We calculated the density of states near the Fermi level and Fermi velocity of 8 crystals that contain zirconium with optB86b-vdW, using VASP 6.6.1, and collected the results in the table below. All structures had been relaxed with PBE before these calculations. The mean atomic mass is set by the formula alone, not by the calculations.

```
crystal  structure  mean atomic mass (u)  DOS within 0.2 eV of the Fermi level (states/eV per atom)  mean Fermi velocity (×10⁵ m/s)
ZrC      rock salt                  51.6                                                      0.154                             5.6
ZrWN2        P-3m1                  75.8                                                      0.293                             3.8
ZrH       P4_2/mmc                  46.1                                                      0.551                             3.5
ZrTiN2       P-3m1                  41.8                                                      0.433                             3.6
ZrRuN2       P-3m1                  55.1                                                      0.702                             2.1
ZrMoN2       P-3m1                  53.8                                                      0.331                             3.5
ZrAl       WC type                  59.1                                                      1.139                             3.5
ZrAlN2       P-3m1                  36.6                                                      0.250                             6.8
```

The density of states near the Fermi level is highest for ZrAl (1.139 states/eV per atom) and lowest for ZrC (0.154 states/eV per atom). As a rule, a higher density of states near the Fermi level comes with a lower Fermi velocity here, with some exceptions. ZrTiN2 and ZrMoN2 are an exception. ZrTiN2 has a higher density of states near the Fermi level than ZrMoN2 (0.433 states/eV per atom and 0.331 states/eV per atom), but a higher Fermi velocity (3.6 ×10⁵ m/s and 3.5 ×10⁵ m/s).